## Lattice parameter a, density and minimum direct gap of crystals of space group P3m1 that contain bromine

For 9 crystals of space group P3m1 that contain bromine I calculated the lattice parameter a, density and minimum direct gap with optB88-vdW, using CP2K 2026.2, and collected the results below. Mean atomic mass is listed for reference. It follows from the formula.

| crystal | mean atomic mass (u) | a (Å) | density (g/cm³) | minimum direct gap (eV) |
|---|---|---|---|---|
| Pb3I5Br | 148.4 | 4.6414 | 5.668 | 2.13 |
| BaIBr | 114.7 | 5.0545 | 4.167 | 3.85 |
| SnIBr | 108.5 | 4.4885 | 4.654 | 1.95 |
| CdIBr | 106.4 | 4.1921 | 5.299 | 2.03 |
| Ge3I5Br | 103.6 | 4.2712 | 4.707 | 1.67 |
| SrIBr | 98.1 | 4.6581 | 3.977 | 3.91 |
| GeIBr | 93.1 | 4.1867 | 4.621 | 2.18 |
| LiCuBrCl | 46.5 | 3.9681 | 3.493 | 0.98 |
| Li2BrCl | 32.3 | 4.0322 | 2.362 | 5.03 |

The lattice parameter a runs from 3.9681 Å for LiCuBrCl up to 5.0545 Å for BaIBr. There is a rough trend. A larger lattice parameter a usually comes with a higher mean atomic mass. This does not hold for SrIBr and SnIBr, though: the lattice parameter a of SrIBr is larger (4.6581 Å compared with 4.4885 Å), yet its mean atomic mass is lower than that of SnIBr (98.1 u compared with 108.5 u). With lattice parameter a values of 4.6414 Å and 4.6581 Å, Pb3I5Br and SrIBr are almost level. Their mean atomic mass is not, at 148.4 u for Pb3I5Br and 98.1 u for SrIBr.